**Crystals that contain sulfur and their density, band gap and mean nearest-neighbour distance**

The table below lists the density, band gap and mean nearest-neighbour distance of 10 crystals that contain sulfur, all calculated at the rev-vdW-DF2 level with CP2K.

```
crystal,density (g/cm³),band gap (eV),mean nearest-neighbour distance (Å)
Nb2ReWS8 (Pmm2),6.065,0.00,2.42
TiPtSe2S2 (P2/m),6.202,0.20,2.47
Hf3TiS8 (P-3m1),5.595,0.43,2.48
WS3 (P-42_1m),3.725,0.70,2.18
Ge2TeS (Cm),5.057,0.75,2.62
MoSeS (P6_3mc),5.890,0.79,2.47
MoS3 (P4/ncc),3.313,0.85,2.19
Rb2Pd3S4 (Fddd),4.639,1.09,2.62
ZnS (zinc blende),4.042,1.87,2.35
LiBS2 (I-42d),2.314,2.37,2.06
```

There is a general tendency for the density to be lower in those crystals whose band gap is larger. Compare MoSeS with WS3. With 0.79 eV against 0.70 eV, MoSeS has a larger band gap, yet its density of 5.890 g/cm³ is higher than the 3.725 g/cm³ of WS3.